**Formation energy and mean nearest-neighbour distance in crystals that contain oxygen**

Here we compare formation energy and mean nearest-neighbour distance for 12 crystals that contain oxygen. The values come from calculations with r2SCAN, run in the unnamed code. Unlike the other values, the mean atomic mass is not computed. It is read off the formula.

```
crystal       structure  formation energy (eV/atom)  mean atomic mass (u)  mean nearest-neighbour distance (Å)
BaSrPb2O6          Imm2                      −1.913                 73.53                                2.250
In3Cu5O4             P2                      −0.520                 60.52                                1.954
Ba2HfTiO6        P4/mmm                      −3.520                 59.70                                2.177
La3Mo2N3O4        I-4m2                      −2.236                 59.55                                2.147
HfTiNbWO8            Pm                      −2.893                 52.59                                1.989
GaCuW2O8             P2                      −2.016                 52.41                                1.878
NaInO             P-42m                      −0.801                 51.27                                2.179
TiWO4              Pmma                      −2.576                 49.28                                1.926
Ba2SrCaNb2O9      P-3m1                      −3.110                 48.81                                2.154
HfGe3O8          I4/mmm                      −1.635                 43.70                                2.086
Ti2NbWO8             Pm                      −2.833                 41.71                                1.950
NbGaO4            I-4m2                      −2.489                 37.77                                1.966
```

No clear link between formation energy and mean atomic mass appears here. The highest formation energy belongs to In3Cu5O4 (−0.520 eV/atom). The lowest formation energy belongs to Ba2HfTiO6 (−3.520 eV/atom).

These results say nothing about whether the crystals can all be made. Some are known only on paper.